Table of point defects in crystals that contain aluminium with maximum atomic spin moment and gap between filled and empty levels

13 point defects in crystals that contain aluminium, each with its maximum atomic spin moment and gap between filled and empty levels. The numbers come from my PW91 calculations in SIESTA 5.4.2. Structural relaxation was done separately, with PBE.

```
crystal     crystal structure                                      defect  max. spin moment of an atom (μB)  gap between filled and empty levels (eV)
Be2Al3GaO8                 Pm  Al vacancy (site 1 of 3), cell of 41 atoms                              1.02                                       0.0
AlIn5N6                  P3m1  In vacancy (site 1 of 5), cell of 35 atoms                              0.75                                       0.0
GaAlN2                   P3m1                Ga vacancy, cell of 35 atoms                              0.64                                       0.2
NbAlO4                   C2/m                   N-doped, cell of 48 atoms                              0.64                                       0.8
AlGa2N3                  P3m1  Ga vacancy (site 1 of 2), cell of 23 atoms                              0.63                                       0.1
ScAlGaN3                 P3m1            N interstitial, cell of 37 atoms                              0.58                                       0.6
Al2GaInO6                  R3                In vacancy, cell of 39 atoms                              0.55                                       0.0
LaYAl2O6                  R32                Al vacancy, cell of 39 atoms                              0.41                                       0.1
BaTiAl2O6                 R-3                  Ge-doped, cell of 40 atoms                              0.27                                       0.1
Al5GaN6                    Cm           Al interstitial, cell of 37 atoms                              0.25                                       0.4
AlGa3O6                    R3                  Pb-doped, cell of 40 atoms                              0.22                                       0.0
Mg2Al3GaO8               C2/m                  Na-doped, cell of 28 atoms                              0.21                                       0.0
ScAlCl6                   R-3                  Hg-doped, cell of 32 atoms                              0.09                                       0.0
```

I find no clear relation between the gap between filled and empty levels and the maximum atomic spin moment in this table. Of all entries, the Al vacancy in Be2Al3GaO8 has the largest maximum atomic spin moment (1.02 μB) and Hg-doped ScAlCl6 the smallest (0.09 μB).